The electron affinity, minimum direct gap, surface energy and ionisation energy of 14 films with (110) faces are given below. Each value is a calculated result. The calculations used PBE in GPAW 26.7.0.

\begin{tabular}{lrrrrrr}
\hline
crystal & crystal structure & film & electron affinity (eV) & minimum direct gap (eV) & surface energy (J/m²) & ionisation energy (eV) \\
\hline
TiSnO4(110) & I4\_1md & 4.7 Å & 5.58 & 2.370 & 0.83 & 8.0 \\
CuBr(110) & zinc blende & 10.1 Å & 4.00 & 1.032 & 0.02 & 5.0 \\
AlCuS2(110) & I-42d & 7.6 Å & 3.73 & 1.886 & 0.50 & 5.5 \\
MgHfN2(110) & I-42d & 5.1 Å & 2.68 & 1.195 & 1.73 & 3.9 \\
CdF2(110) & fluorite & 7.7 Å & 4.66 & 2.978 & 0.48 & 7.4 \\
ZnCl2(110) & I-42d & 8.3 Å & 4.01 & 3.701 & 0.21 & 7.7 \\
Na2LiGaAs2(110) & Cmce & 13.9 Å & 3.40 & 0.783 & 0.50 & 4.1 \\
HgTe(110) & zinc blende & 7.0 Å & 4.23 & 0.755 & 0.14 & 5.0 \\
TiSnS4(110) & Imma & 7.6 Å & 5.58 & 0.627 & 0.25 & 6.2 \\
HfSiO4(110) & I4\_1/amd & 7.0 Å & 3.61 & 4.207 & 1.19 & 7.8 \\
BeS(110) & zinc blende & 20.7 Å & 3.61 & 3.294 & 0.62 & 6.5 \\
InSb(110) & zinc blende & 18.8 Å & 4.06 & 0.297 & 0.39 & 4.4 \\
PbS(110) & rock salt & 12.7 Å & 3.43 & 1.169 & 0.27 & 4.6 \\
BeSiN2(110) & I-42d & 8.6 Å & 3.51 & 2.873 & 2.41 & 6.2 \\
\hline
\end{tabular}

The ionisation energy mostly grows with the minimum direct gap. A few crystals may break this pattern. An exception: MgHfN2(110) has a minimum direct gap of 1.195 eV, above the 0.627 eV of TiSnS4(110). Its ionisation energy, 3.9 eV, is lower than the 6.2 eV of TiSnS4(110). HfSiO4(110) has the largest minimum direct gap in the table, at 4.207 eV. InSb(110) has the smallest, at 0.297 eV.